## Computed ionisation energy, surface energy and minimum direct gap for a set of films with (10-10) faces

Listed below are 10 films with (10-10) faces and their ionisation energy, surface energy and minimum direct gap, each computed in GPAW with r2SCAN.

```
crystal         crystal structure    film  ionisation energy (eV)  surface energy (J/m²)  minimum direct gap (eV)
ZrSiC2(10-10)              P6_3mc   8.5 Å                     3.0                    1.3                    0.548
GaSb(10-10)              wurtzite  11.2 Å                     4.7                    0.5                    0.938
CdPbSeS(10-10)             P6_3mc  10.7 Å                     5.5                    0.2                    1.830
CdTe(10-10)              wurtzite   7.9 Å                     5.6                    0.2                    1.788
HgS(10-10)               wurtzite   3.6 Å                     5.6                    0.2                    1.203
KAgBr2(10-10)               P-3m1   7.3 Å                     5.7                    0.2                    2.952
AlN(10-10)               wurtzite  13.5 Å                     5.8                    2.4                    3.384
Cd2SeS(10-10)              P6_3mc   7.3 Å                     5.9                    0.4                    1.451
CsCdBr3(10-10)           P6_3/mmc  13.2 Å                     6.1                    0.1                    3.727
ZnS(10-10)               wurtzite  13.1 Å                     6.2                    0.5                    2.787
```

Of the crystals listed, CsCdBr3(10-10) has the largest minimum direct gap, 3.727 eV, and ZrSiC2(10-10) has the smallest minimum direct gap, 0.548 eV. A broad positive relation between ionisation energy and minimum direct gap is observed: a higher ionisation energy mostly goes with a larger minimum direct gap. Compare Cd2SeS(10-10) and CdPbSeS(10-10): the ionisation energy is higher for Cd2SeS(10-10) (5.9 eV against 5.5 eV), whereas the minimum direct gap of Cd2SeS(10-10) is smaller (1.451 eV against 1.830 eV). This does not follow the tendency.